**Calculated mean nearest-neighbour distance, density, density of states near the Fermi level and formation energy for crystals that contain thorium**

The following values of mean nearest-neighbour distance, density, density of states near the Fermi level and formation energy were obtained by calculation for 8 crystals that contain thorium. All calculations used PBEsol as implemented in the unnamed plane-wave code.

```
crystal     structure  mean nearest-neighbour distance (Å)  density (g/cm³)  DOS within 0.2 eV of the Fermi level (states/eV per atom)  formation energy (eV/atom)
ThAsSe         P4/nmm                               2.9596            9.139                                                        0.4                       -1.47
ThRh2Si2       I4/mmm                               2.5563            9.815                                                        0.5                       -1.14
Th2Si          I4/mcm                               3.0402           10.477                                                        0.7                       -0.55
Th2Ag          I4/mcm                               3.0702           11.824                                                        1.2                       -0.07
ThPd             Pnma                               2.9495           11.936                                                        0.9                       -0.73
Th2Tl          I4/mcm                               3.2016           12.416                                                        1.0                       -0.11
ThRu2     cubic Laves                               2.8302           13.299                                                        1.2                       -0.28
ThPtPb          P-62m                               2.9350           14.695                                                        0.7                       -0.75
```

The data show that a higher density of states near the Fermi level is usually found alongside a higher formation energy. An exception is found in Th2Si and ThPd: the formation energy of Th2Si is higher (-0.55 eV/atom against -0.73 eV/atom), but its density of states near the Fermi level of 0.7 states/eV per atom is lower than the 0.9 states/eV per atom of ThPd.